## Table of band gaps: crystals that contain oxygen

For 15 crystals that contain oxygen, band gaps were calculated with HSE06, using the unnamed code. The table gives the results. All crystals were relaxed with r2SCAN first. Unlike the other columns, the mean atomic mass needs no calculation. The formula fixes it.

| crystal | structure | band gap (eV) | mean atomic mass (u) |
|---|---|---|---|
| Sr3Ti2O7 | I4/mmm | 3.416 | 39.22 |
| ScTaVAlO8 | I-4 | 3.717 | 35.99 |
| ZnO | P6_3mc | 2.447 | 40.69 |
| HfSiSn2O8 | Cmmm | 4.088 | 47.67 |
| Sc2O3 | Pna2_1 | 6.000 | 27.58 |
| GeSn3O8 | Immm | 2.874 | 46.40 |
| NaNbO3 | P4mm | 3.106 | 32.78 |
| Ba3ZnO | Pm-3m | 0.000 | 98.67 |
| Y3NbO7 | Pnma | 4.533 | 42.87 |
| In2CdGeO6 | P-6m2 | 0.000 | 51.07 |
| YSc2AlO6 | P-6m2 | 5.071 | 30.18 |
| BeO | rock salt | 10.297 | 12.51 |
| Sr2SiGeO6 | Fm-3m | 3.141 | 37.19 |
| Ba3Ga2O6 | I4/mmm | 2.414 | 58.86 |
| GaInO3 | P6_3/mmc | 3.283 | 46.51 |

Sorting by mean atomic mass brings out an inverse trend. A higher mean atomic mass generally means a smaller band gap. HfSiSn2O8 and NaNbO3 go against this. HfSiSn2O8 has the higher mean atomic mass (47.67 u against 32.78 u), yet its band gap is larger: 4.088 eV against 3.106 eV. Also against the tendency: Y3NbO7 has a higher mean atomic mass than Sr2SiGeO6 (42.87 u and 37.19 u), while its band gap is larger (4.533 eV and 3.141 eV).